## Values of maximum gap near the Fermi level, change in volume per atom and distance to the site's neighbours in ruthenium-doped crystals

The table covers 11 ruthenium-doped crystals. Their maximum gap near the Fermi level, change in volume per atom and distance to the site's neighbours were obtained from calculations with r2SCAN in VASP.

\begin{tabular}{lrrrrr}
\hline
crystal & crystal structure & defect & max. gap near the Fermi level (eV) & change in volume (\%) & mean distance to neighbours (Å) \\
\hline
PbTe & rock salt & Ru-doped, cell of 32 atoms & 0.52 & -2.0 & 2.79 \\
InP & zinc blende & Ru-doped, cell of 32 atoms & 0.69 & -1.9 & 2.28 \\
PbSe & rock salt & Ru-doped, cell of 54 atoms & 0.52 & -1.7 & 2.63 \\
In2AsP & R3m & Ru-doped, cell of 28 atoms & 0.58 & -1.7 & 2.34 \\
KNbO3 & R3m & Ru-doped, cell of 35 atoms & 1.34 & -1.6 & 1.90 \\
SrCaOsH6 & F-43m & Ru-doped, cell of 36 atoms & 2.76 & -0.3 & 1.71 \\
Si & diamond & Ru-doped, cell of 54 atoms & 0.58 & -0.2 & 2.32 \\
MgRh2O4 & spinel & Ru-doped, cell of 28 atoms & 0.54 & 0.2 & 2.07 \\
YVO4 & I4\_1/amd & Ru-doped, cell of 36 atoms & 1.39 & 1.0 & 1.81 \\
CoSb3 & Im-3 & Ru-doped, cell of 32 atoms & 0.27 & 1.3 & 2.59 \\
HfCoBi & half-Heusler & Ru-doped, cell of 24 atoms & 0.79 & 1.8 & 2.72 \\
\hline
\end{tabular}

Crystals with a larger maximum gap near the Fermi level tend to have a smaller distance to the site's neighbours. Ru-doped HfCoBi has a larger maximum gap near the Fermi level than Ru-doped MgRh2O4, 0.79 eV against 0.54 eV, but a larger distance to the site's neighbours, 2.72 Å against 2.07 Å. This runs against the trend. The maximum gap near the Fermi level ranges from 0.27 eV for Ru-doped CoSb3 to 2.76 eV for Ru-doped SrCaOsH6.